## Table of Debye temperature and elastic constant C44 for crystals that contain bromine

Calculated values (PET-OMat-S, UPET 0.3.1) of the Debye temperature and elastic constant C44 for 12 crystals that contain bromine follow.

| crystal | structure | elastic Debye temperature (K) | C44 (GPa) |
|---|---|---|---|
| Li3BrCl2 | I4/mmm | 331 | 22.47 |
| CuBr | zinc blende | 183 | 18.82 |
| La3CoBr3 | Pm-3m | 220 | 17.42 |
| Li5BrCl4 | R-3m | 357 | 17.21 |
| Li6VBr8 | Fm-3m | 226 | 15.58 |
| La3ScBr3 | Pm-3m | 197 | 13.84 |
| Rb3BrCl2 | P-3m1 | 149 | 12.15 |
| Ni2BiBr | P-4m2 | 142 | 6.56 |
| Ni2PBr | P-4m2 | 206 | 6.07 |
| CuAgBr2 | R3m | 130 | 5.72 |
| K2ReBr6 | Fm-3m | 110 | 5.70 |
| TlBr | rock salt | 101 | 3.49 |

The tendency is clear but not strict: a higher Debye temperature usually means a higher elastic constant C44. Li6VBr8 and CuBr do not fit. The Debye temperature is higher for Li6VBr8 (226 K against 183 K), while the elastic constant C44 of Li6VBr8 is lower (15.58 GPa against 18.82 GPa).